Using PySCF 2.15.1 with RPBE, we calculated the densities of states near the Fermi level of 9 crystals of two elements. Here are the numbers. The geometries come from an earlier relaxation with PBE. The mean atomic mass column is derived from the formula alone and is not part of the computed results.

| crystal | structure | DOS within 0.2 eV of the Fermi level (states/eV per atom) | mean atomic mass (u) |
|---|---|---|---|
| TiC | P6_3/mmc | 0.121 | 30 |
| TaAl3 | I4/mmm | 0.167 | 65 |
| WP2 | Cmc2_1 | 0.184 | 82 |
| AlPd | P2_13 | 0.263 | 67 |
| Ag3Sn | Pmmn | 0.273 | 111 |
| Hf2Ge | I4/mcm | 0.383 | 143 |
| CdTe | rock salt | 0.422 | 120 |
| Au3Bi | Pmmn | 0.435 | 200 |
| NbW | CsCl type | 0.613 | 138 |

- Crystals with a higher density of states near the Fermi level tend to have a higher mean atomic mass as well, though not in every case.
- One exception is AlPd compared with WP2: AlPd has the higher density of states near the Fermi level of the two (0.263 states/eV per atom against 0.184 states/eV per atom), yet its mean atomic mass is lower (67 u against 82 u).
- The density of states near the Fermi level is highest for NbW (0.613 states/eV per atom) and lowest for TiC (0.121 states/eV per atom).